**Outward shift of the neighbours, maximum shift of a host atom and defect formation energy of point defects in crystals that contain tin, calculated values**

I calculated the outward shift of the neighbours, maximum shift of a host atom and defect formation energy of 7 point defects in crystals that contain tin with SevenNet-0 in SevenNet 0.13.0. The results are in the table.

| crystal | crystal structure | defect | mean outward shift of neighbours (Å) | max. shift of a host atom (Å) | defect formation energy (eV) |
|---|---|---|---|---|---|
| Si2Ge3Sn | Cm | Si-on-Ge antisite (next to 1 Ge, 1 Si and 2 Sn), cell of 36 atoms | −0.055 | 0.085 | 0.1 |
| Ge3Sn | P6_3mc | Ge vacancy (next to 1 Ge and 3 Sn), cell of 31 atoms | −0.388 | 0.399 | 0.7 |
| GeSn5N8 | F-43m | N vacancy (next to 1 Ge and 3 Sn), cell of 27 atoms | 0.011 | 0.099 | 0.8 |
| Si4GeSnC4 | I-4 | Si vacancy, cell of 39 atoms | 0.034 | 1.731 | 1.4 |
| Zn3Al2SnO8 | Cm | O vacancy (site 8 of 8), cell of 27 atoms | −0.114 | 0.316 | 4.6 |
| Al2SnPbO6 | R3 | Al vacancy (site 2 of 2), cell of 39 atoms | 0.234 | 0.565 | 6.7 |
| Si4SnC5 | P3m1 | Si vacancy (site 1 of 4), cell of 29 atoms | 0.224 | 0.229 | 8.2 |

In most cases, the crystal with the higher defect formation energy also has the larger outward shift of the neighbours. Not every pair follows the tendency. The O vacancy in Zn3Al2SnO8 has a higher defect formation energy than the N vacancy in GeSn5N8 (4.6 eV against 0.8 eV), yet its outward shift of the neighbours of −0.114 Å is smaller than the 0.011 Å of the N vacancy in GeSn5N8. Split the table by whether the crystals contain germanium: the 4 that do average 0.8 eV in defect formation energy, the others 6.5 eV. The defects are neutral, and their energies are for atoms exchanged with the pure elements.